Each of the 12 crystals of space group P6_3mc below is given with its band gap and shear modulus. These were calculated with PBEsol in GPAW 26.7.0.

| crystal | band gap (eV) | shear modulus (GPa) |
|---|---|---|
| TaSiC2 | 0.0 | 102 |
| MoSiC2 | 0.0 | 102 |
| VGaC2 | 0.4 | 56 |
| CaAlSbO | 1.3 | 33 |
| CaAlBiO | 0.7 | 29 |
| NaSnP | 0.6 | 20 |
| MgZnSe2 | 1.6 | 20 |
| NaLi2Sb | 0.8 | 18 |
| KSnAs | 0.4 | 18 |
| MgHgS2 | 0.8 | 16 |
| Li6ZnS4 | 2.9 | 14 |
| H4NF | 6.2 | 6 |

Of these crystals, 3 contain carbon. Their mean shear modulus is 87 GPa, against 19 GPa for the others. The band gap and the shear modulus tend to run opposite. A larger band gap usually comes with a lower shear modulus. CaAlSbO and KSnAs go against this. The band gap of CaAlSbO is larger, 1.3 eV against 0.4 eV. Yet its shear modulus is higher, 33 GPa against 18 GPa.